Films with (110) faces: electron affinity and minimum direct gap

This table covers 11 films with (110) faces. It gives their electron affinity and minimum direct gap, calculated with optB88-vdW. The program was SIESTA. Before these calculations, the structures were relaxed with PBE.

| crystal | crystal structure | film | electron affinity (eV) | minimum direct gap (eV) |
|---|---|---|---|---|
| SiGeO4(110) | C222_1 | 10.2 Å | 4.67 | 3.96 |
| SiO2(110) | I-4 | 18.8 Å | 4.41 | 3.91 |
| YNbO4(110) | C2/c | 14.4 Å | 2.15 | 3.58 |
| LiGaS2(110) | I-42d | 4.0 Å | 3.36 | 3.23 |
| SiC(110) | zinc blende | 6.2 Å, H-capped | 2.77 | 2.64 |
| MgHfN2(110) | I-42d | 6.9 Å | 2.58 | 1.20 |
| Ca3BN3(110) | P4/mmm | 7.6 Å | 1.79 | 1.01 |
| In2AsP(110) | I-42d | 6.4 Å | 4.45 | 0.90 |
| HgTe(110) | zinc blende | 9.4 Å | 4.34 | 0.84 |
| ScAuGe(110) | half-Heusler | 4.4 Å | 3.68 | 0.48 |
| TiPtSi(110) | half-Heusler | 10.4 Å | 3.89 | 0.16 |

Sorting by electron affinity gives no clear order in the minimum direct gap. A close electron affinity does not imply a close minimum direct gap. For SiO2(110) the values are 4.41 eV and 3.91 eV. For In2AsP(110) they are 4.45 eV and 0.90 eV. SiGeO4(110) has the largest electron affinity in the table, 4.67 eV. Ca3BN3(110) has the smallest electron affinity, 1.79 eV.